# Crystals that contain silicon: density and volume per atom

The table below gives density and volume per atom for 9 crystals that contain silicon, calculated with PBE using the unnamed plane-wave code. The mean atomic mass is included for reference. It follows from the formula and involves no calculation of the crystal.

| crystal | structure | density (g/cm³) | volume per atom (Å³) | mean atomic mass (u) |
|---|---|---|---|---|
| La2SiF | P4/nmm | 4.3 | 31.4 | 81.23 |
| Ti2SiSe2 | I4/mmm | 4.9 | 19.0 | 56.35 |
| Si4C3 | P6_3/m | 2.8 | 12.7 | 21.20 |
| Si3F | P6_3/m | 3.0 | 14.2 | 25.81 |
| ZrSi2 | rutile | 3.4 | 23.8 | 49.13 |
| Si2Ge3 | P6/mmm | 5.1 | 17.9 | 54.81 |
| Si3Ge | P4/mmm | 4.0 | 16.3 | 39.22 |
| SiC5 | R32 | 1.8 | 13.9 | 14.69 |
| SiC3 | R-3m | 2.3 | 11.4 | 16.03 |

- Si2Ge3 has the highest density in the table, at 5.1 g/cm³. The lowest density belongs to SiC5, at 1.8 g/cm³.
- Across the table, a higher density tends to go with a higher mean atomic mass.
- Compare Si2Ge3 with La2SiF. Although Si2Ge3 has the higher density (5.1 g/cm³, against 4.3 g/cm³), its mean atomic mass of 54.81 u is lower than the 81.23 u of La2SiF.
- With a volume per atom of 31.4 Å³ against 17.9 Å³, La2SiF is less dense than Si2Ge3 even though its atoms are heavier on average.
- The 3 crystals that contain carbon have a mean density of 2.3 g/cm³. The others have a mean of 4.1 g/cm³.